Mean nearest-neighbour distance and elastic constant C33 of crystals of space group I-4m2, calculated values

Using LAMMPS 22 Jul 2025 with rigid-ion Morse, the mean nearest-neighbour distance and elastic constant C33 were calculated for 11 crystals of space group I-4m2, and the results are collected below.

```
crystal     mean nearest-neighbour distance (Å)  C33 (GPa)
TiSiO4                                     1.84        239
SiGeO4                                     1.81        272
CaZn2O3                                    2.03        135
ZrSi2SnO8                                  1.68        408
TiSi2SnO8                                  1.67        291
SiGeSn2O8                                  1.72        320
MgZn4O5                                    1.97        164
SnSiO4                                     1.84        270
Mg2Zn3O5                                   1.97        156
Zr2SiGeO8                                  1.73        429
ZrSiGeSnO8                                 1.73        380
```

Among the crystals listed, CaZn2O3 has the largest mean nearest-neighbour distance (2.03 Å) and TiSi2SnO8 the smallest (1.67 Å). A larger mean nearest-neighbour distance is, for the most part, accompanied by a lower elastic constant C33. Zr2SiGeO8 and TiSi2SnO8 run against this tendency. The mean nearest-neighbour distance of Zr2SiGeO8 is larger (1.73 Å against 1.67 Å), yet its elastic constant C33 is higher (429 GPa against 291 GPa).

It should be borne in mind that such calculations do not show whether every crystal listed can be synthesised. Some are known only as computed structures.